## Gap between filled and empty levels and defect formation energy of oxygen interstitials

The table below lists the gap between filled and empty levels and defect formation energy of 9 oxygen interstitials, as calculated with PBEsol in Quantum ESPRESSO 7.5.

```
crystal    crystal structure                            defect  gap between filled and empty levels (eV)  defect formation energy (eV)
ZrHfSi2O8              I-4m2  O interstitial, cell of 37 atoms                                     3.794                         2.268
CaSeO4                P6_222  O interstitial, cell of 37 atoms                                     2.271                         1.955
CaMgO2                  R-3m  O interstitial, cell of 29 atoms                                     4.235                         1.621
SrTiO3                  P4mm  O interstitial, cell of 31 atoms                                     1.871                         1.333
LaYNb2O8                  C2  O interstitial, cell of 25 atoms                                     3.106                         1.331
Hf3N4                  I-43d  O interstitial, cell of 29 atoms                                     1.232                         1.238
Al2Ru                   Fddd  O interstitial, cell of 25 atoms                                     0.370                        -0.442
BaSe               rock salt  O interstitial, cell of 33 atoms                                     1.885                        -1.046
Li3Sb               P6_3/mmc  O interstitial, cell of 25 atoms                                     0.402                        -2.472
```

The O interstitial in CaMgO2 shows the largest gap between filled and empty levels in the table (4.235 eV), while the smallest belongs to the O interstitial in Al2Ru (0.370 eV). A tendency can be seen in the table: a larger gap between filled and empty levels mostly comes with a higher defect formation energy. An exception is the O interstitial in BaSe. Its gap between filled and empty levels of 1.885 eV exceeds the 1.232 eV of the O interstitial in Hf3N4, but its defect formation energy, -1.046 eV, is lower than that of the O interstitial in Hf3N4, 1.238 eV. The O interstitial in SrTiO3 (gap between filled and empty levels 1.871 eV, defect formation energy 1.333 eV) and the O interstitial in BaSe (gap between filled and empty levels 1.885 eV, defect formation energy -1.046 eV) agree closely in the first property and differ clearly in the second. Averaged over the 5 crystals that contain oxygen, the gap between filled and empty levels is 3.055 eV. For the remaining crystals the mean is 0.972 eV.